For 9 point defects in crystals that contain indium, the maximum atomic spin moment and maximum gap near the Fermi level were calculated with WC using SIESTA and are given below. The structures used here were obtained from an earlier relaxation with r2SCAN.

| crystal | crystal structure | defect | max. spin moment of an atom (μB) | max. gap near the Fermi level (eV) |
|---|---|---|---|---|
| In2Si2O7 | C2/m | Hg-doped, cell of 33 atoms | 0.162 | 2.3 |
| La2ScInO6 | P2_1/c | Pb-doped, cell of 40 atoms | 0.225 | 1.8 |
| InGaZnO4 | R3m | Li-doped, cell of 49 atoms | 0.243 | 1.4 |
| MgInAg2F7 | Imma | Hg-doped, cell of 44 atoms | 0.310 | 1.3 |
| YSc2In3N6 | Cm | Sc vacancy (site 1 of 2), cell of 23 atoms | 0.390 | 0.6 |
| MgInBr3 | Pnma | 4.17% Te | 0.431 | 1.2 |
| YInO3 | R32 | In vacancy, cell of 29 atoms | 0.516 | 2.2 |
| In2SiGeO7 | Cm | P-doped, cell of 33 atoms | 0.556 | 0.7 |
| ZnIn4CdO8 | F-43m | 6.25% N | 0.565 | 0.3 |

With 0.565 μB, ZnIn4CdO8 with 6.25% N shows the largest maximum atomic spin moment. Hg-doped In2Si2O7 shows the smallest, with 0.162 μB. In most cases, the maximum gap near the Fermi level is smaller where the maximum atomic spin moment is larger. The In vacancy in YInO3 departs from this trend: its maximum atomic spin moment of 0.516 μB exceeds the 0.310 μB of Hg-doped MgInAg2F7, yet its maximum gap near the Fermi level of 2.2 eV is larger than the 1.3 eV of Hg-doped MgInAg2F7.